Calculated effective hole mass and band gap of crystals that contain oxygen

The table lists the effective hole mass and band gap of 11 crystals that contain oxygen, calculated with r2SCAN+rVV10 in VASP. Before these calculations, the crystal structures were relaxed with rev-vdW-DF2. Only the mean atomic mass is taken from the formula. The calculations do not supply it.

<table>
<tr><th>crystal</th><th>structure</th><th>mean atomic mass (u)</th><th>hole mass (mₑ)</th><th>band gap (eV)</th></tr>
<tr><td>MgO</td><td>rock salt</td><td>20.15</td><td>0.9</td><td>5.49</td></tr>
<tr><td>Mg3GeO4</td><td>Cm</td><td>26.19</td><td>2.2</td><td>2.46</td></tr>
<tr><td>MgGeO2</td><td>Cmc2_1</td><td>32.23</td><td>1.0</td><td>2.21</td></tr>
<tr><td>GeO</td><td>Cmce</td><td>44.31</td><td>1.1</td><td>2.10</td></tr>
<tr><td>WMoO6</td><td>P2_1/m</td><td>46.97</td><td>1.7</td><td>1.42</td></tr>
<tr><td>TaSn2SbO6</td><td>Amm2</td><td>63.61</td><td>0.6</td><td>1.37</td></tr>
<tr><td>NbSn2SbO6</td><td>Amm2</td><td>54.81</td><td>0.6</td><td>1.35</td></tr>
<tr><td>CuPb3O4</td><td>I4mm</td><td>93.64</td><td>3.4</td><td>1.29</td></tr>
<tr><td>BaSnO2</td><td>P4mm</td><td>72.01</td><td>1.0</td><td>0.97</td></tr>
<tr><td>BaSn3O4</td><td>Cm</td><td>69.68</td><td>1.2</td><td>0.96</td></tr>
<tr><td>GeSnO2</td><td>P4mm</td><td>55.83</td><td>1.2</td><td>0.87</td></tr>
</table>

Split the table: 5 crystals contain tin, with a mean effective hole mass of 0.9 mₑ. The others average 1.7 mₑ. Sorting by mean atomic mass does not sort the crystals by effective hole mass in any clear way.